**Distance to the site's neighbours and change in volume per atom of point defects in crystals that contain aluminium**

We calculated the distance to the site's neighbours and change in volume per atom of 18 point defects in crystals that contain aluminium at the SevenNet-l3i5 level with SevenNet. The values are listed in the table below.

```
crystal     crystal structure                                                               defect  mean distance to neighbours (Å)  change in volume (%)
Cr4AlCuTe8              F-43m                                           Br-doped, cell of 28 atoms                           2.9849                   0.6
Al4Ag3                 I4/mmm                                                             6.67% Au                           2.9633                   0.3
TiTaAl4                  Amm2                                                               25% Zr                           2.8954                   2.0
AlCuPt2                P4/mmm                                           Ga-doped, cell of 32 atoms                           2.7296                   0.3
Al13Os4                  C2/m                                           Fe-doped, cell of 34 atoms                           2.7003                  -1.2
AlInAs2                 P-4m2                                           Cd-doped, cell of 32 atoms                           2.6638                  -0.3
AlInAsP                   R3m                                           Ge-doped, cell of 32 atoms                           2.5710                   1.0
Al3InAs4                   Cm                                                             8.33% Zn                           2.5213                  -0.2
Al6O                     R-3m                                                             12.5% Cl                           2.4181                  -0.3
Sr2NbAlO6               Fm-3m                                           Cl-doped, cell of 40 atoms                           2.3450                   4.2
Al2PN                     R3m  S-doped, −1.5% biaxial strain in the (0001) plane, cell of 28 atoms                           2.3335                   0.9
Sc2AlN3                  P2/m                                                              4.17% C                           2.1972                   0.4
TiNbAlC                 P-3m1                                            W-doped, cell of 32 atoms                           2.1297                  -0.5
Al2InN3                  P3m1                                            O-doped, cell of 36 atoms                           2.1143                  -0.1
LiAlO2               P4_12_12                                                              12.5% N                           2.0490                   2.5
AlGa4P5                  Imm2                                                                10% C                           2.0461                  -5.8
Al2Ga3InN6              P-4m2                                                              16.7% C                           2.0049                   1.7
Al5GaN6                  P3m1                                            C-doped, cell of 48 atoms                           1.9384                   0.7
```

Within this set, the change in volume per atom shows no systematic dependence on the distance to the site's neighbours.